**Calculated minimum direct gap and density of crystals that contain selenium**

With HSE06 in VASP, the minimum direct gap and density were calculated for 7 crystals that contain selenium. The table collects the results.

```
crystal       structure  minimum direct gap (eV)  density (g/cm³)
SnPb5Se6           C2/m                      0.6             7.77
HgPbSe2           P-4m2                      1.3             6.78
MgSnPbSe3          P3m1                      0.7             6.32
AlAuSeS      I2_12_12_1                      1.7             6.20
InCuSe2           I-42d                      0.9             5.61
Cu2Se             Pn-3m                      2.9             4.73
Al3CuAs2Se2       P-4m2                      2.1             4.20
```

- Across the table, a lower density is mostly found in crystals whose minimum direct gap is larger.
- Against this tendency, HgPbSe2 has a larger minimum direct gap than MgSnPbSe3 (1.3 eV against 0.7 eV) but a higher density (6.78 g/cm³ against 6.32 g/cm³).
- A mean density of 4.85 g/cm³ is found for the 3 crystals that contain copper, and one of 6.77 g/cm³ for all others.